Table of bulk modulus and mean nearest-neighbour distance for a set of crystals that contain antimony

Using UPET 0.3.1 with PET-MAD-S 1.6, we computed the bulk modulus and mean nearest-neighbour distance for a set of 12 crystals that contain antimony, listed in the table that follows. Unlike the other columns, the mean atomic mass is taken straight from the formula.

\begin{tabular}{lrrrr}
\hline
crystal & structure & mean atomic mass (u) & bulk modulus (GPa) & mean nearest-neighbour distance (Å) \\
\hline
Rb2KAu3Sb2 & R-3m & 131 & 21.6 & 3.0634 \\
GaInTlSb3 & Imm2 & 126 & 43.3 & 2.7697 \\
GaIn4Sb5 & Cm & 114 & 43.7 & 2.7622 \\
In7Sb6As & R3m & 115 & 45.3 & 2.7867 \\
Ga2In4Sb3AsP2 & P1 & 92 & 53.0 & 2.5303 \\
Al6InSb5As2 & Imm2 & 74 & 53.7 & 2.6117 \\
Al2GaSb2P & Imm2 & 66 & 57.3 & 2.4796 \\
Al2GaSb2N & Cm & 64 & 70.1 & 2.1787 \\
Al6SbAsP4 & Cm & 40 & 70.3 & 2.4034 \\
Al2Ga4SbP5 & Pm & 51 & 71.8 & 2.3803 \\
Cd2Sb2O7 & C2/m & 53 & 91.6 & 1.9544 \\
InPd2Sb & P-6m2 & 112 & 101.5 & 2.7394 \\
\hline
\end{tabular}

Crystals with a higher mean atomic mass mostly have a lower bulk modulus, though the trend is not strict. Compare InPd2Sb with Al2GaSb2N: the mean atomic mass is higher for InPd2Sb (112 u against 64 u), while the bulk modulus is higher (101.5 GPa against 70.1 GPa).

GaIn4Sb5 and InPd2Sb have nearly the same mean atomic mass (114 u and 112 u), but their values of bulk modulus differ clearly: 43.7 GPa against 101.5 GPa. The bulk modulus spans from 21.6 GPa for Rb2KAu3Sb2 up to 101.5 GPa for InPd2Sb.